Please find below the density, band gap and volume per atom of 15 crystals that contain oxygen, which I calculated with r2SCAN+rVV10 in the unnamed plane-wave code. The mean atomic mass in the table is not a result of the calculations. It follows directly from the formula.

| crystal | structure | density (g/cm³) | mean atomic mass (u) | band gap (eV) | volume per atom (Å³) |
|---|---|---|---|---|---|
| IrRuO4 | I4_1md | 9.49 | 59.5 | 0.00 | 10.424 |
| TaAlO4 | Pc | 7.78 | 45.3 | 3.79 | 9.674 |
| In2O3 | Pbcn | 7.54 | 55.5 | 1.60 | 12.236 |
| Li2WPbO6 | P4/m | 7.01 | 50.1 | 0.73 | 11.870 |
| HfNb3O8 | Immm | 6.77 | 48.8 | 0.00 | 11.960 |
| AlInO3 | cubic perovskite | 6.45 | 38.0 | 0.00 | 9.780 |
| MgPbO2 | P4mm | 6.24 | 65.9 | 2.18 | 17.541 |
| CaTi2PbO6 | P4/mmm | 6.22 | 43.9 | 2.34 | 11.716 |
| BaNiO2 | Cmcm | 6.13 | 57.0 | 0.80 | 15.433 |
| CdSiO3 | R-3 | 6.10 | 37.7 | 3.15 | 10.258 |
| Sr2NbSnO6 | P4/mmm | 6.05 | 48.3 | 0.00 | 13.256 |
| SrCo3O4 | Pm-3m | 6.01 | 41.1 | 0.00 | 11.345 |
| VO | Pm-3m | 5.69 | 33.5 | 0.00 | 9.768 |
| MoO3 | P4/ncc | 4.48 | 36.0 | 1.02 | 13.336 |
| V2O5 | P2_1/m | 3.87 | 26.0 | 1.80 | 11.140 |

There is no evident connection between the band gap and the density among these crystals.